So what's in the table: 9 point defects in crystals that contain oxygen, with gap between filled and empty levels and maximum atomic spin moment for each, worked out using DD-RSH-CAM in the unnamed code. For the structures, we started from ones relaxed with r2SCAN.

| crystal | crystal structure | defect | gap between filled and empty levels (eV) | max. spin moment of an atom (μB) |
|---|---|---|---|---|
| GeO2 | rutile | Co-doped, cell of 24 atoms | 3.042 | 1.506 |
| SrSnO3 | Imma | V-doped, cell of 30 atoms | 5.511 | 0.893 |
| ZnWO4 | P2/c | Ag-doped, cell of 24 atoms | 3.038 | 0.651 |
| ScNbO4 | P2/c | Ca-doped, cell of 24 atoms | 1.499 | 0.484 |
| HfSiO4 | I4_1/amd | Zn-doped, cell of 48 atoms | 2.367 | 0.426 |
| LiTaO3 | R3c | Se-doped, cell of 40 atoms | 0.000 | 0.414 |
| TiO2 | I4_1/amd | 12.5% H | 0.161 | 0.359 |
| Na3InP2O8 | C2/m | Na vacancy (6-fold site), cell of 41 atoms | 0.478 | 0.310 |
| HfNb3O6 | R-3 | Y-doped, cell of 40 atoms | 0.714 | 0.155 |

The range of gap between filled and empty levels runs from 0.000 eV for Se-doped LiTaO3 up to 5.511 eV for V-doped SrSnO3. Roughly speaking, crystals with a larger maximum atomic spin moment tend to have a larger gap between filled and empty levels too. Se-doped LiTaO3 and Y-doped HfNb3O6 don't follow the trend. The maximum atomic spin moment of Se-doped LiTaO3 is 0.414 μB, that of Y-doped HfNb3O6 0.155 μB, yet Se-doped LiTaO3 has the smaller gap between filled and empty levels: 0.000 eV against 0.714 eV.